## Worked example: minimum direct gap and formation energy of crystals of four elements

For this exercise we calculated the minimum direct gap and formation energy of 16 crystals of four elements with r2SCAN, using VASP 6.6.1, and collected the results in the table. The column with the mean atomic mass comes straight from the formula, not from the calculations.

| crystal | mean atomic mass (u) | minimum direct gap (eV) | formation energy (eV/atom) |
|---|---|---|---|
| Cs4CdAsP (R3m) | 107 | 1.21 | −0.5076 |
| CuSbTeSe (R3m) | 98 | 0.23 | −0.0994 |
| Cd5HgSe3S3 (P3m1) | 91 | 0.74 | −0.6695 |
| GaInAg2Se4 (I-4) | 90 | 0.60 | −0.5363 |
| GaInAg2S4 (I-42m) | 66 | 0.86 | −0.5905 |
| Lu2TaNbO8 (P2) | 63 | 4.14 | −3.5138 |
| CuAgSb2O4 (Pmn2_1) | 60 | 0.26 | −0.8680 |
| La2LuAlO6 (R3) | 58 | 4.71 | −3.5380 |
| Be3CdTe2S2 (Cmm2) | 57 | 1.64 | −0.6378 |
| Na2TaNbS6 (R3) | 51 | 1.33 | −1.1112 |
| NaLaSn2O6 (I-42m) | 50 | 2.76 | −2.3684 |
| CsRbZrF6 (P-3m1) | 47 | 7.59 | −3.6978 |
| KLaZr2O6 (Pmm2) | 46 | 4.00 | −3.5408 |
| CaTi2PbO6 (Pmm2) | 44 | 3.15 | −3.0136 |
| V2GaBiO8 (P-1) | 42 | 2.18 | −2.1887 |
| HfTiSi2O8 (P3) | 34 | 4.77 | −3.2145 |

The minimum direct gap is largest for CsRbZrF6, at 7.59 eV, and smallest for CuSbTeSe, at 0.23 eV. In most cases, the crystal with the higher formation energy has the smaller minimum direct gap. Compare Cs4CdAsP with CuAgSb2O4. Although Cs4CdAsP has the higher formation energy of the two (−0.5076 eV/atom against −0.8680 eV/atom), its minimum direct gap of 1.21 eV is larger than the 0.26 eV of CuAgSb2O4. HfTiSi2O8 and KLaZr2O6 likewise do not follow the pattern, because HfTiSi2O8 combines the higher formation energy (−3.2145 eV/atom versus −3.5408 eV/atom) with a minimum direct gap that is larger (4.77 eV versus 4.00 eV). The 3 crystals that contain selenium have a mean minimum direct gap of 0.52 eV, the others one of 2.97 eV.